The band gaps shown here for 7 crystals of space group Imm2 that contain nitrogen are calculated values. Quantum ESPRESSO 7.5 was used, with PW91 as the method. The crystal structures had been relaxed with PBE before these calculations. Unlike the other columns, the mean atomic mass follows directly from the formula.

```
crystal,mean atomic mass (u),band gap (eV)
Sc3AlGaN5,30.2,0.90
ZrHfNb2WN5,70.9,0.00
Al2B3PN4,17.3,1.02
ZrHfTaNb2N5,70.7,0.00
Y2Sc3In2N7,45.7,0.99
WMoN2,77.0,0.00
Y2Sc3Ga2N7,39.3,0.80
```

The 3 crystals that contain scandium have a mean band gap of 0.90 eV, the others one of 0.26 eV. Band gap and mean atomic mass tend to run in opposite directions: where the band gap is larger, the mean atomic mass is mostly lower. This does not hold for every pair. Y2Sc3In2N7 has a larger band gap than Sc3AlGaN5 (0.99 eV against 0.90 eV), but a higher mean atomic mass (45.7 u against 30.2 u).